# Data on sheets that contain gallium: effective hole mass, mean nearest-neighbour distance and effective electron mass

For 6 sheets that contain gallium, the effective hole mass, mean nearest-neighbour distance and effective electron mass given here were obtained from PBE calculations carried out with GPAW.

```
crystal     hole mass (mₑ)  mean nearest-neighbour distance (Å)  electron mass (mₑ)
Ga3P2N                0.71                               2.0251                 0.1
Ga4TeSeS2             0.21                               2.4355                 0.2
Ga2TeS                0.18                               2.4606                 0.2
Ga8Te3SeS4            0.20                               2.4848                 0.2
AlGaIn2Se4            3.12                               2.5398                 0.2
GaSbSe3               0.41                               2.7015                 0.3
```

Among the entries, GaSbSe3 has the largest mean nearest-neighbour distance at 2.7015 Å, while Ga3P2N has the smallest, at 2.0251 Å. There is a general tendency for the mean nearest-neighbour distance to be larger in crystals whose effective electron mass is larger.